## Electron affinity, energy above the bulk and layer spacing for a set of sheets that contain sulfur

Consider 9 sheets that contain sulfur. For each of them, electron affinity, energy above the bulk and layer spacing were calculated with HSE06+D3, using VASP, and the results are collected in the table.

| crystal | form | electron affinity (eV) | energy above the bulk (J/m²) | layer spacing (Å) |
|---|---|---|---|---|
| SbS2 | 4 layers | 3.4 | 0.40 | 5.20 |
| InSbS | 4 layers | 3.6 | 0.23 | 5.72 |
| As2Te2S | 2 layers | 3.9 | 0.27 | 9.67 |
| SiS | 4 layers | 4.5 | 0.19 | 7.01 |
| ZrS3 | 2 layers | 4.6 | 0.26 | 9.14 |
| SiS2 | 2 layers | 4.7 | 0.27 | 6.01 |
| SnS2 | 2 layers | 4.9 | 0.22 | 6.16 |
| V2Pd3S8 | 3 layers | 5.1 | 0.28 | 6.85 |
| Hf2TiSe4S2 | 2 layers | 5.1 | 0.27 | 6.24 |

No clear connection between layer spacing and electron affinity can be read from these values. Reading down the column, As2Te2S has the largest layer spacing, 9.67 Å, and SbS2 the smallest, 5.20 Å.